# Calculated density of states near the Fermi level, formation energy and volume per atom for crystals of space group Pmm2

We calculated the density of states near the Fermi level, formation energy and volume per atom of 11 crystals of space group Pmm2 with PBEsol, using VASP, and list them in the table.

```
crystal     DOS within 0.2 eV of the Fermi level (states/eV per atom)  formation energy (eV/atom)  volume per atom (Å³)
Cu2AgIr                                                         0.761                        0.26                13.622
CoRu                                                            1.298                        0.14                11.764
NiPd2Rh                                                         1.716                        0.08                13.383
In3Ag3Sn2                                                       0.361                        0.05                22.447
Pd5Re3                                                          0.811                        0.01                14.376
MnFe6Co                                                         1.197                       -0.02                 9.851
Co3IrMo4                                                        0.921                       -0.08                13.077
TiTaAl3Co3                                                      0.929                       -0.22                13.247
Na2Mg2SiSe                                                      0.230                       -0.29                26.733
KInTeS                                                          0.061                       -0.67                36.058
CrWO6                                                           0.168                       -1.80                13.313
```

Of the crystals in the table, NiPd2Rh has the highest density of states near the Fermi level, at 1.716 states/eV per atom, while KInTeS has the lowest, at 0.061 states/eV per atom. On the whole, the density of states near the Fermi level is lower where the volume per atom is larger, although the rule is not strict. NiPd2Rh and Co3IrMo4 provide a counterexample. The volume per atom of NiPd2Rh is larger (13.383 Å³ against 13.077 Å³), but the density of states near the Fermi level of NiPd2Rh is higher (1.716 states/eV per atom against 0.921 states/eV per atom). Averaged over the 4 crystals that contain cobalt, the density of states near the Fermi level comes to 1.086 states/eV per atom. For the remaining crystals the mean is 0.587 states/eV per atom. For NiPd2Rh and TiTaAl3Co3, the volumes per atom nearly agree at 13.383 Å³ and 13.247 Å³, while the densities of states near the Fermi level, 1.716 states/eV per atom and 0.929 states/eV per atom, are clearly apart.